### Computed values of substitution energy, distance to the site's neighbours and change in volume per atom for copper-doped crystals

Calculations with PBEsol in GPAW 26.7.0 give the substitution energy, distance to the site's neighbours and change in volume per atom listed below for 21 copper-doped crystals.

| crystal | crystal structure | defect | substitution energy (eV) | mean distance to neighbours (Å) | change in volume (%) |
|---|---|---|---|---|---|
| Zn3Cd2S5 | R3m | Cu-doped, cell of 30 atoms | 1.7 | 2.30 | -0.865 |
| LiC6 | P6/mmm | Cu-doped, −3% biaxial strain in the (0001) plane, cell of 42 atoms | 2.7 | 2.65 | 10.198 |
| CdS | rock salt | Cu-doped, cell of 32 atoms | 1.4 | 2.56 | -0.805 |
| CaSe | rock salt | Cu-doped, cell of 32 atoms | 5.4 | 2.80 | -0.304 |
| Li3Ga2 | R-3m | Cu-doped, cell of 35 atoms | 0.5 | 2.83 | -0.648 |
| Sc2CdS4 | spinel | Cu-doped, cell of 28 atoms | 1.5 | 2.32 | -2.704 |
| LiGa2Ni | Heusler | Cu-doped, cell of 32 atoms | 0.7 | 2.59 | 0.931 |
| Li2PtH4 | I4/mmm | Cu-doped, cell of 28 atoms | 2.4 | 1.56 | -2.780 |
| ZrAu2 | I4/mmm | Cu-doped, cell of 27 atoms | 0.8 | 2.86 | -0.814 |
| LiPd2Sn | Heusler | Cu-doped, cell of 32 atoms | 1.0 | 2.67 | -0.290 |
| Li11Mg | P-6m2 | Cu-doped, cell of 48 atoms | 0.4 | 2.93 | -2.593 |
| Sn2TeS | R-3m | Cu-doped, cell of 28 atoms | 1.0 | 2.74 | -1.843 |
| LiGa2Pd | Heusler | Cu-doped, cell of 32 atoms | 1.3 | 2.61 | -0.387 |
| V6GaSi | Pm-3 | Cu-doped, cell of 32 atoms | 1.1 | 2.63 | -0.573 |
| Y2NiPdBi2 | R3m | Cu-doped, cell of 24 atoms | 0.8 | 2.84 | 0.836 |
| ZnS | P6_3mc | Cu-doped, cell of 36 atoms | 1.7 | 2.27 | -0.762 |
| LiBr | wurtzite | Cu-doped, cell of 36 atoms | 2.7 | 2.45 | -0.728 |
| AlAs | zinc blende | Cu-doped, cell of 32 atoms | 2.4 | 2.37 | -0.781 |
| Co4Si3Ge | R3 | Cu-doped, cell of 32 atoms | 1.4 | 2.57 | 0.863 |
| CoSi | P2_13 | Cu-doped, cell of 32 atoms | 1.6 | 2.55 | 0.847 |
| Zn2Co3O8 | P6_3mc | Cu-doped, cell of 26 atoms | 2.1 | 1.91 | -0.480 |

The change in volume per atom ranges from -2.780 % for Cu-doped Li2PtH4 to 10.198 % for Cu-doped LiC6. The distance to the site's neighbours and the change in volume per atom show no clear relation in this table. Although the distance to the site's neighbours of Cu-doped LiC6 (2.65 Å) is close to that of Cu-doped LiPd2Sn (2.67 Å), their change in volume per atom differs clearly: 10.198 % against -0.290 %. The energies listed are those of neutral defects, with the pure elements as the reservoir for exchanged atoms.